**Volume per atom and lattice parameter c across crystals of space group P6_222 that contain silicon**

Using VASP 6.6.1 with PBEsol, we computed the volume per atom and lattice parameter c of 11 crystals of space group P6_222 that contain silicon. The table summarizes the results.

```
crystal  volume per atom (Å³)   c (Å)
SiSe2                    31.4  7.2951
SiS2                     26.0  6.8994
Al2Si                    15.6  7.1662
NbSi2                    14.4  6.5676
TaSi2                    14.3  6.5550
SiO2                     13.9  5.5664
TiSi2                    13.8  6.5418
WSi2                     13.3  6.6070
MoSi2                    13.2  6.5702
VSi2                     12.5  6.3194
CrSi2                    11.6  6.3157
```

Of all entries, SiSe2 has the largest lattice parameter c, at 7.2951 Å, and SiO2 the smallest, at 5.5664 Å. Broadly, a larger volume per atom goes with a larger lattice parameter c in this set. Compare TaSi2 and WSi2: TaSi2 has the larger volume per atom, 14.3 Å³ against 13.3 Å³, yet its lattice parameter c of 6.5550 Å is smaller than the 6.6070 Å found for WSi2. In the series CrSi2 6.3157 Å, MoSi2 6.5702 Å, WSi2 6.6070 Å, each step down the group brings a rise in lattice parameter c.